Each row of the table is one of 11 films with (10-10) faces. The columns hold mean nearest-neighbour distance and surface energy. These were obtained from calculations with MEAM in LAMMPS.

\begin{tabular}{lrrrr}
\hline
crystal & crystal structure & film & mean nearest-neighbour distance (Å) & surface energy (J/m²) \\
\hline
LiMg2(10-10) & R32 & 7.9 Å & 2.9415 & 0.67 \\
MgAl(10-10) & R-3m & 10.5 Å & 2.8751 & 0.67 \\
Ti(10-10) & hcp & 5.0 Å & 2.8171 & 2.28 \\
Al(10-10) & P6\_3/mmc & 7.4 Å & 2.8068 & 0.64 \\
Pt(10-10) & hcp & 7.2 Å & 2.6665 & 1.42 \\
FePd(10-10) & NiAs type & 9.2 Å & 2.6415 & 1.83 \\
CoPd(10-10) & NiAs type & 4.6 Å & 2.5159 & 1.84 \\
NiCu(10-10) & R-3m & 5.7 Å & 2.4673 & 1.59 \\
Co(10-10) & P6\_3/mmc & 8.6 Å & 2.4568 & 1.99 \\
CoPt(10-10) & R-3m & 4.7 Å & 2.4419 & 2.50 \\
FeCo8Ni3(10-10) & P-31m & 3.7 Å & 2.3551 & 2.11 \\
\hline
\end{tabular}

As a rule, the mean nearest-neighbour distance is smaller in crystals whose surface energy is higher. Compare Ti(10-10) with NiCu(10-10). The surface energy is 2.28 J/m² for Ti(10-10) and 1.59 J/m² for NiCu(10-10), so it is higher for Ti(10-10). The mean nearest-neighbour distance is 2.8171 Å for Ti(10-10) and 2.4673 Å for NiCu(10-10), which is larger for Ti(10-10). The mean nearest-neighbour distance is largest for LiMg2(10-10) (2.9415 Å) and smallest for FeCo8Ni3(10-10) (2.3551 Å).